## Calculated maximum shift of a host atom and outward shift of the neighbours of point defects in crystals that contain titanium

Calculations with MACE-MPA-0, carried out in MACE 0.3.16, give the maximum shift of a host atom and outward shift of the neighbours of the 8 point defects in crystals that contain titanium listed below.

```
crystal,crystal structure,defect,max. shift of a host atom (Å),mean outward shift of neighbours (Å)
BaSrZrTiO6,F-43m,"Sr vacancy, cell of 39 atoms",0.129,0.1
SrTiO3,cubic perovskite,"O vacancy, cell of 39 atoms",0.114,0.1
BaSr2Ti3O9,Cmmm,"O vacancy (site 2 of 4), cell of 29 atoms",0.125,0.1
Ti2Al12WMo,I4/mmm,"Al-on-Ti antisite, cell of 32 atoms",0.047,0.0
TiTaO4,Cmmm,"Ti-on-Ta antisite, cell of 24 atoms",0.104,0.0
Ti5TlSe8,C2/m,"Ti vacancy (site 3 of 3), cell of 27 atoms",0.554,0.0
ScTiN2,R-3m,"Ti-on-Sc antisite, cell of 28 atoms",0.039,0.0
Mg2TiGeO6,R3,"Ge-on-Mg antisite (site 2 of 2), cell of 40 atoms",0.132,-0.1
```

Here, outward shift of the neighbours and maximum shift of a host atom vary without any clear connection between them. Among these crystals, the largest maximum shift of a host atom belongs to the Ti vacancy in Ti5TlSe8 (0.554 Å) and the smallest maximum shift of a host atom to the Ti-on-Sc antisite in ScTiN2 (0.039 Å).